**Crystals that contain bismuth: formation energy, volume per atom and maximum atomic spin moment**

For 11 crystals that contain bismuth, the formation energy, volume per atom and maximum atomic spin moment were calculated with PBE+U, using VASP 6.6.1. The results are gathered in the table below.

<table>
<tr><th>crystal</th><th>structure</th><th>formation energy (eV/atom)</th><th>volume per atom (Å³)</th><th>max. spin moment of an atom (μB)</th></tr>
<tr><td>VBiO3</td><td>Pnma</td><td>-2.08</td><td>12.5</td><td>1.90</td></tr>
<tr><td>Cr2BiSbO6</td><td>R3</td><td>-1.97</td><td>12.6</td><td>2.94</td></tr>
<tr><td>Na4VBiO6</td><td>C2/c</td><td>-1.94</td><td>12.7</td><td>1.79</td></tr>
<tr><td>Mn3FeBi4O12</td><td>R3</td><td>-1.76</td><td>12.9</td><td>4.23</td></tr>
<tr><td>Lu2Mn2BiO7</td><td>Cmc2_1</td><td>-2.73</td><td>13.3</td><td>4.28</td></tr>
<tr><td>Ga2Fe2Bi2O9</td><td>Pbam</td><td>-1.88</td><td>13.9</td><td>4.30</td></tr>
<tr><td>LaVBiO6</td><td>P-31c</td><td>-2.46</td><td>14.7</td><td>0.30</td></tr>
<tr><td>FeBi2O4</td><td>P4/ncc</td><td>-1.60</td><td>16.4</td><td>3.73</td></tr>
<tr><td>Gd2Pd2Bi</td><td>P4/mbm</td><td>-0.84</td><td>23.8</td><td>6.96</td></tr>
<tr><td>GdZrBi4</td><td>Pnnm</td><td>-0.41</td><td>29.8</td><td>6.94</td></tr>
<tr><td>Eu3ZrBi3Sb2</td><td>P6_3/mcm</td><td>-0.68</td><td>30.6</td><td>6.74</td></tr>
</table>

The maximum atomic spin moment ranges from 0.30 μB for LaVBiO6 to 6.96 μB for Gd2Pd2Bi. If we compare the maximum atomic spin moment with the formation energy, we see a general tendency for a larger maximum atomic spin moment to come with a higher formation energy. The tendency is not without exceptions. Compare Lu2Mn2BiO7 with Na4VBiO6: the maximum atomic spin moment of Lu2Mn2BiO7, 4.28 μB, is larger than the 1.79 μB of Na4VBiO6, and yet the formation energy of Lu2Mn2BiO7, -2.73 eV/atom, is lower than that of Na4VBiO6, -1.94 eV/atom.